**Crystals that contain niobium: elastic constant C44 and maximum zone-centre phonon frequency without LO shift**

This section reports calculated elastic constant C44 and maximum zone-centre phonon frequency without LO shift for 14 crystals that contain niobium. All values come from MACE-MPA-0 calculations carried out in MACE 0.3.16.

| crystal | C44 (GPa) | max. phonon at Γ, no LO shift (cm⁻¹) |
|---|---|---|
| NbCo (CsCl type) | 37.47 | 128.3 |
| NbCo6Mo (P-6m2) | 88.40 | 257.5 |
| NbCo6W (P-6m2) | 88.38 | 265.1 |
| TaNb2Co8Mo (P-4m2) | 82.07 | 318.8 |
| HfTa2NbAl2Co6 (P3m1) | 41.70 | 406.5 |
| NbCrCN (P4/mmm) | 76.76 | 420.4 |
| NbVSiC (P4/mmm) | 34.98 | 484.3 |
| TaNb2VN4 (R-3m) | 99.57 | 513.2 |
| NbV5C3N3 (P3m1) | 94.45 | 600.5 |
| Li2NbFe3O8 (R-3m) | 47.55 | 623.5 |
| Hf2TaNbC4 (P4/mmm) | 188.73 | 660.5 |
| Li2NbOsO6 (R-3) | 80.97 | 774.7 |
| NbSi4C5 (R3m) | 81.68 | 827.9 |
| NbH2 (fluorite) | 60.60 | 1321.6 |

In terms of maximum zone-centre phonon frequency without LO shift, NbH2 (1321.6 cm⁻¹) and NbCo (128.3 cm⁻¹) mark the two ends of the range. The maximum zone-centre phonon frequency without LO shift and the elastic constant C44 do not appear to be related in any consistent way here.